Mean nearest-neighbour distance, elastic constant C44 and bulk modulus of crystals of three elements

Each of the 13 crystals of three elements below appears with its mean nearest-neighbour distance, elastic constant C44 and bulk modulus. The values come from calculations with PET-OMAD-S in UPET.

| crystal | mean nearest-neighbour distance (Å) | C44 (GPa) | bulk modulus (GPa) |
|---|---|---|---|
| Nb2SiAs (P6_3/mmc) | 2.5360 | 135.2 | 149.3 |
| LuCo3B2 (P6/mmm) | 2.1780 | 120.7 | 218.2 |
| YRu3B2 (P6/mmm) | 2.3088 | 110.7 | 225.9 |
| LiAl2Pd (Heusler) | 2.6186 | 89.6 | 102.7 |
| CdSiN2 (P3m1) | 1.8326 | 49.7 | 155.3 |
| AlIn4P5 (I-4m2) | 2.4951 | 43.6 | 68.4 |
| CsW2N6 (Fd-3m) | 2.1322 | 38.2 | 86.5 |
| CaInGe (P-62m) | 2.8967 | 20.4 | 48.5 |
| GeSnSe4 (I-4) | 2.4041 | 17.4 | 13.4 |
| Al2HgTe4 (P-42m) | 2.6723 | 16.9 | 31.6 |
| RbIO3 (R3m) | 2.1126 | 16.7 | 24.7 |
| GeSnS2 (P4/mmm) | 2.7750 | 14.2 | 68.2 |
| K4TiSe4 (P-43m) | 2.7794 | 7.1 | 16.8 |

At the top of the range in elastic constant C44 stands Nb2SiAs with 135.2 GPa. At the bottom stands K4TiSe4 with 7.1 GPa. On the whole, the elastic constant C44 grows with the bulk modulus: where the bulk modulus is higher, the elastic constant C44 is mostly higher too. Compare GeSnS2 with GeSnSe4: the bulk modulus of GeSnS2, 68.2 GPa, exceeds that of GeSnSe4, 13.4 GPa, yet the elastic constant C44 of GeSnS2, 14.2 GPa, is lower than the 17.4 GPa of GeSnSe4. The comparison of YRu3B2 with Nb2SiAs gives a further counterexample. Here YRu3B2 has the higher bulk modulus (225.9 GPa against 149.3 GPa), and its elastic constant C44 nonetheless is lower (110.7 GPa against 135.2 GPa). Of the crystals in the table, 3 contain germanium. Their mean elastic constant C44 is 17.3 GPa, against 62.8 GPa for the remainder.